# Distance to the site's neighbours and change in volume per atom for a set of point defects in crystals that contain gallium

This table contains distance to the site's neighbours and change in volume per atom of 11 point defects in crystals that contain gallium. The values come from PBEsol calculations run in VASP 6.6.1.

| crystal | crystal structure | defect | mean distance to neighbours (Å) | change in volume (%) |
|---|---|---|---|---|
| Ga3In2As5 | R3m | 6.67% Bi | 2.75 | 2.203 |
| AlGa2AsN2 | P3m1 | 12.5% O | 2.08 | 2.056 |
| YSc4GaN6 | P2/m | 25% Zr | 2.23 | 1.063 |
| Ga8As7P | Pm | 6.25% Ge | 2.50 | 0.817 |
| GaIn2Sb3 | Imm2 | Ge-doped, cell of 30 atoms | 2.70 | 0.763 |
| GaAgTe2 | I-42d | Ti-doped, cell of 32 atoms | 2.65 | 0.376 |
| Al2GaSb3 | P3m1 | Si-doped, cell of 36 atoms | 2.64 | 0.152 |
| Al5GaAs6 | P3m1 | 4.17% Si | 2.42 | -0.072 |
| GaCuSe2 | I-42d | Al-doped, cell of 32 atoms | 2.41 | -0.075 |
| GaAlP2 | R3m | Ge-doped, +4.5% biaxial strain in the (0001) plane, cell of 28 atoms | 2.47 | -0.076 |
| SrAl2GaAs | P3m1 | Ge-doped, cell of 30 atoms | 2.54 | -0.244 |

Ga3In2As5 with 6.67% Bi has the largest distance to the site's neighbours, at 2.75 Å. AlGa2AsN2 with 12.5% O has the smallest, at 2.08 Å. Change in volume per atom and distance to the site's neighbours show no consistent connection in these data.